The table below lists the electron affinity and mean nearest-neighbour distance of 10 films that contain zinc. I calculated all values with PBEsol+D3 in SIESTA.

```json
[
  {"crystal": "ZnHg2Te3(010)", "crystal structure": "Imm2", "film": "6.9 Å", "electron affinity (eV)": 3.655, "mean nearest-neighbour distance (Å)": 2.705},
  {"crystal": "ZnTe(10-10)", "crystal structure": "–", "film": "7 Å, Te at the surface", "electron affinity (eV)": 3.294, "mean nearest-neighbour distance (Å)": 2.581},
  {"crystal": "Zn3Te2Se(11-20)", "crystal structure": "P3m1", "film": "8.5 Å", "electron affinity (eV)": 3.488, "mean nearest-neighbour distance (Å)": 2.520},
  {"crystal": "Zn2TeSe(10-10)", "crystal structure": "–", "film": "7 Å, Se at the surface", "electron affinity (eV)": 3.649, "mean nearest-neighbour distance (Å)": 2.459},
  {"crystal": "MgZnSe2(11-20)", "crystal structure": "R3m", "film": "8.2 Å", "electron affinity (eV)": 3.536, "mean nearest-neighbour distance (Å)": 2.451},
  {"crystal": "ZnS(110)", "crystal structure": "zinc blende", "film": "5.8 Å", "electron affinity (eV)": 3.516, "mean nearest-neighbour distance (Å)": 2.286},
  {"crystal": "K2Zn6O7(100)", "crystal structure": "P4_2/mnm", "film": "10.8 Å", "electron affinity (eV)": 3.937, "mean nearest-neighbour distance (Å)": 2.015},
  {"crystal": "ZnF2(110)", "crystal structure": "rutile", "film": "10.2 Å", "electron affinity (eV)": 4.566, "mean nearest-neighbour distance (Å)": 1.982},
  {"crystal": "Zn2CdO3(100)", "crystal structure": "Cmc2_1", "film": "10.1 Å", "electron affinity (eV)": 5.241, "mean nearest-neighbour distance (Å)": 1.962},
  {"crystal": "ZnO(110)", "crystal structure": "zinc blende", "film": "8.1 Å", "electron affinity (eV)": 4.358, "mean nearest-neighbour distance (Å)": 1.921}
]
```

I find the largest electron affinity for Zn2CdO3(100) (5.241 eV) and the smallest for ZnTe(10-10) (3.294 eV). In most cases, the crystal with the larger mean nearest-neighbour distance has the smaller electron affinity.

I note an exception in ZnHg2Te3(010) and ZnS(110): ZnHg2Te3(010) has the larger mean nearest-neighbour distance (2.705 Å, against 2.286 Å for ZnS(110)), while its electron affinity of 3.655 eV is larger than the 3.516 eV of ZnS(110). I average the electron affinity separately: 4.512 eV for the 3 crystals that contain oxygen, and 3.672 eV for the rest.